You'll find 7 crystals of the NiAs type listed below together with their volume per atom, Young's modulus, density and lattice parameter c, each calculated with r2SCAN+rVV10 using VASP.

| crystal | volume per atom (Å³) | Young's modulus (GPa) | density (g/cm³) | c (Å) |
|---|---|---|---|---|
| ScS | 17.9 | 173.8 | 3.564 | 6.37 |
| ScN | 11.7 | 332.3 | 4.170 | 5.50 |
| ScSe | 20.5 | 134.6 | 5.011 | 6.59 |
| SnS | 24.4 | 59.6 | 5.124 | 7.31 |
| ScTe | 25.5 | 98.5 | 5.627 | 6.92 |
| YN | 14.9 | 238.6 | 5.741 | 5.96 |
| PbS | 26.6 | 71.7 | 7.470 | 7.32 |

If you compare two crystals, the one with the larger lattice parameter c usually has the lower Young's modulus. The trend breaks down for PbS and SnS. Although PbS has the larger lattice parameter c of the two (7.32 Å and 7.31 Å), its Young's modulus is higher than that of SnS (71.7 GPa and 59.6 GPa).